**Crystals of space group Pm: mean nearest-neighbour distance, formation energy and density**

The table lists the mean nearest-neighbour distance, formation energy and density of 10 crystals of space group Pm, calculated with PBEsol in the unnamed code. The mean atomic mass is not a calculated result. It follows from the formula.

```
crystal	mean nearest-neighbour distance (Å)	formation energy (eV/atom)	mean atomic mass (u)	density (g/cm³)
Al2GaB5N8	1.62	-0.923	18	3.92
AlGa2BAs2N2	1.89	-0.214	44	5.07
Ta3VS10	2.22	-0.639	65	4.11
AlAgS2	2.38	-0.328	50	4.33
Al4Ni3Pt	2.43	-0.682	60	7.87
Ga7InAs8	2.46	-0.285	75	5.36
HfTiSiGe	2.54	-0.751	82	8.37
Ti3Ta2WSi2	2.61	-0.229	93	9.91
Ti3WSi2Ge2	2.62	-0.414	66	7.30
MgCd2Te3	2.80	-0.526	105	5.16
```

- For MgCd2Te3 the mean nearest-neighbour distance is 2.80 Å, the largest mean nearest-neighbour distance listed. For Al2GaB5N8 it is 1.62 Å, the smallest mean nearest-neighbour distance listed.
- A higher mean atomic mass mostly goes with a larger mean nearest-neighbour distance in this table.
- HfTiSiGe has a higher mean atomic mass than Ti3WSi2Ge2 (82 u against 66 u). Its mean nearest-neighbour distance is nevertheless smaller: 2.54 Å against 2.62 Å.